## Films with (11-20) faces: calculated surface energy and minimum direct gap

We calculated the surface energy and minimum direct gap of 16 films with (11-20) faces with PBE, using GPAW, and the results are collected in the following table.

```
crystal            crystal structure   film  surface energy (J/m²)  minimum direct gap (eV)
Cd3Te2Se(11-20)                 P3m1  9.2 Å                    0.2                      1.3
Sr2H3I(11-20)                  P-3m1  8.5 Å                    0.4                      2.6
SiC(11-20)                     P-6m2  7.7 Å                    1.7                      1.0
InBSbP(11-20)                   P3m1  7.9 Å                    0.4                      1.0
TiSiC2(11-20)                 P6_3mc  6.5 Å                    1.9                      0.8
ZnGeN2(11-20)                   P3m1  6.4 Å                    1.1                      0.4
In2Te3(11-20)                   R-3m  4.3 Å                    0.1                      1.2
Pb3TeSeS(11-20)                 P3m1  8.9 Å                    0.2                      1.2
AlGaSbAs(11-20)                  R3m  6.4 Å                    0.5                      0.4
MgZn3Se2S2(11-20)               P3m1  8.0 Å                    0.3                      2.3
CaCN2(11-20)                    R-3m  3.7 Å                    0.5                      3.5
CdSnTe3(11-20)                   R3m  8.7 Å                    0.0                      0.9
MgTe(11-20)                 wurtzite  9.2 Å                    0.3                      2.7
TiZnO3(11-20)                    R3c  5.1 Å                    0.9                      2.7
AlN(11-20)                  wurtzite  4.7 Å                    2.4                      2.0
CaHCl(11-20)                P6_3/mmc  5.8 Å                    0.5                      3.0
```

In the present data, the minimum direct gap gives no reliable indication of the surface energy.